For 14 crystals of space group P3m1, the table gives the maximum zone-centre phonon frequency without LO shift, mean nearest-neighbour distance and elastic constant C44 as calculated with PBE in VASP 6.6.1.

```json
[
  {"crystal": "Al3AsPN", "max. phonon at Γ, no LO shift (cm⁻¹)": 652.25, "mean nearest-neighbour distance (Å)": 2.1732, "C44 (GPa)": 39},
  {"crystal": "ScCuTe2", "max. phonon at Γ, no LO shift (cm⁻¹)": 218.38, "mean nearest-neighbour distance (Å)": 2.6695, "C44 (GPa)": 22},
  {"crystal": "MgCoO2", "max. phonon at Γ, no LO shift (cm⁻¹)": 527.19, "mean nearest-neighbour distance (Å)": 1.9811, "C44 (GPa)": 34},
  {"crystal": "TiAlCu", "max. phonon at Γ, no LO shift (cm⁻¹)": 285.82, "mean nearest-neighbour distance (Å)": 2.6910, "C44 (GPa)": 40},
  {"crystal": "ZnCd2Te2Se", "max. phonon at Γ, no LO shift (cm⁻¹)": 199.54, "mean nearest-neighbour distance (Å)": 2.6722, "C44 (GPa)": 14},
  {"crystal": "ZnCd2HgSe4", "max. phonon at Γ, no LO shift (cm⁻¹)": 206.12, "mean nearest-neighbour distance (Å)": 2.6157, "C44 (GPa)": 14},
  {"crystal": "AlBPN", "max. phonon at Γ, no LO shift (cm⁻¹)": 826.92, "mean nearest-neighbour distance (Å)": 1.7769, "C44 (GPa)": 81},
  {"crystal": "Zn2HgTe2S", "max. phonon at Γ, no LO shift (cm⁻¹)": 281.95, "mean nearest-neighbour distance (Å)": 2.5632, "C44 (GPa)": 17},
  {"crystal": "Zn3CdS4", "max. phonon at Γ, no LO shift (cm⁻¹)": 326.79, "mean nearest-neighbour distance (Å)": 2.3781, "C44 (GPa)": 23},
  {"crystal": "TiSi3C4", "max. phonon at Γ, no LO shift (cm⁻¹)": 840.04, "mean nearest-neighbour distance (Å)": 1.9154, "C44 (GPa)": 46},
  {"crystal": "Zn2Cd4TeS5", "max. phonon at Γ, no LO shift (cm⁻¹)": 311.53, "mean nearest-neighbour distance (Å)": 2.4882, "C44 (GPa)": 17},
  {"crystal": "Zn2BeSeS2", "max. phonon at Γ, no LO shift (cm⁻¹)": 568.89, "mean nearest-neighbour distance (Å)": 2.2567, "C44 (GPa)": 31},
  {"crystal": "Zn3SeS2", "max. phonon at Γ, no LO shift (cm⁻¹)": 317.51, "mean nearest-neighbour distance (Å)": 2.3751, "C44 (GPa)": 27},
  {"crystal": "Zn3HgS4", "max. phonon at Γ, no LO shift (cm⁻¹)": 320.81, "mean nearest-neighbour distance (Å)": 2.3824, "C44 (GPa)": 23}
]
```

The maximum zone-centre phonon frequency without LO shift is highest for TiSi3C4 and lowest for ZnCd2Te2Se: 840.04 cm⁻¹ against 199.54 cm⁻¹. On the whole, the crystals with the higher maximum zone-centre phonon frequency without LO shift have the smaller mean nearest-neighbour distance. The tendency fails for TiAlCu against ZnCd2HgSe4: the maximum zone-centre phonon frequency without LO shift of TiAlCu is higher (285.82 cm⁻¹ versus 206.12 cm⁻¹), and still its mean nearest-neighbour distance is larger (2.6910 Å versus 2.6157 Å). On average, the maximum zone-centre phonon frequency without LO shift is 316.64 cm⁻¹ for the 8 crystals that contain zinc and 558.43 cm⁻¹ for the others. These calculations do not show which of the crystals can actually be made, and some are known only on paper.